Below are 10 crystals of three elements. The columns give their quasiparticle mass enhancement, maximum instantaneous d-shell moment and Sommerfeld coefficient. These values come from PBEsol+DMFT calculations in w2dynamics. All structures had been relaxed with r2SCAN before this step. DMFT describes the paramagnet at 600 K.

\begin{tabular}{lrrr}
\hline
crystal & mass enhancement & max. instantaneous moment of a d shell (μB) & Sommerfeld coefficient γ (mJ/(K²·mol of atoms)) \\
\hline
V2GaC (R-3m) & 1.23 & 1.80 & 1.7 \\
TaNbC2 (P-6m2) & 1.03 & 1.66 & 0.9 \\
Nb3CN2 (Amm2) & 1.06 & 1.63 & 0.6 \\
Ti4CO (I4\_1md) & 1.20 & 1.59 & 1.1 \\
ZrTi3N4 (I4/mmm) & 1.19 & 1.44 & 1.2 \\
CoPtSi (half-Heusler) & 1.36 & 1.38 & 1.4 \\
Ni5SiAs (P4/mmm) & 1.33 & 1.00 & 1.8 \\
NiIrSn4 (P4/mmm) & 1.05 & 0.95 & 0.9 \\
LaCuO3 (cubic perovskite) & 1.30 & 0.94 & 0.7 \\
Al7Ni5Pt2 (P2/m) & 1.12 & 0.93 & 1.0 \\
\hline
\end{tabular}

Knowing the quasiparticle mass enhancement does not help to predict the maximum instantaneous d-shell moment for these crystals. The mean maximum instantaneous d-shell moment is 1.67 μB for the 4 crystals that contain carbon. It is 1.11 μB for the others. Nb3CN2 has a quasiparticle mass enhancement of 1.06, and NiIrSn4 one of 1.05. These are nearly equal. The maximum instantaneous d-shell moment is 1.63 μB for Nb3CN2 but 0.95 μB for NiIrSn4. Of all crystals here, V2GaC has the largest maximum instantaneous d-shell moment. Its value is 1.80 μB. The smallest maximum instantaneous d-shell moment is that of Al7Ni5Pt2, at 0.93 μB.